### Table of degree of spin polarisation near the Fermi level and net spin moment per atom for crystals of space group P-6m2

Listed below are 9 crystals of space group P-6m2 with their degree of spin polarisation near the Fermi level and net spin moment per atom. These are calculated values, obtained with PBEsol in FLEUR MaX-R8.1. For the structures themselves, I relied on an earlier relaxation with PBE.

<table>
<tr><th>crystal</th><th>degree of spin polarisation (%)</th><th>net moment per atom (μB)</th></tr>
<tr><td>Zr3Mn3Sn2</td><td>12.29</td><td>1.2</td></tr>
<tr><td>Mn2CoCuGe2</td><td>14.27</td><td>1.0</td></tr>
<tr><td>CrWSb2</td><td>1.12</td><td>0.7</td></tr>
<tr><td>CoRu2Mo</td><td>0.45</td><td>0.4</td></tr>
<tr><td>Co3Cu5Ru2</td><td>14.57</td><td>0.4</td></tr>
<tr><td>CrWN2</td><td>40.53</td><td>0.3</td></tr>
<tr><td>Ru4SiPb</td><td>26.02</td><td>0.2</td></tr>
<tr><td>NbCrN2</td><td>38.44</td><td>0.1</td></tr>
<tr><td>MnCoRh6</td><td>18.63</td><td>0.1</td></tr>
</table>

There is a general tendency for the degree of spin polarisation near the Fermi level to be lower where the net spin moment per atom is larger. This does not hold for Mn2CoCuGe2 and CoRu2Mo. The net spin moment per atom of Mn2CoCuGe2 is larger, at 1.0 μB against 0.4 μB, but its degree of spin polarisation near the Fermi level is higher, at 14.27 % against 0.45 %. The tendency does not hold for CrWN2 and MnCoRh6 either. Of these two, CrWN2 has the larger net spin moment per atom (0.3 μB versus 0.1 μB), and yet its degree of spin polarisation near the Fermi level of 40.53 % is higher than that of MnCoRh6, which is 18.63 %. The mean net spin moment per atom is 0.8 μB for the 3 crystals that contain manganese, against 0.3 μB for the rest.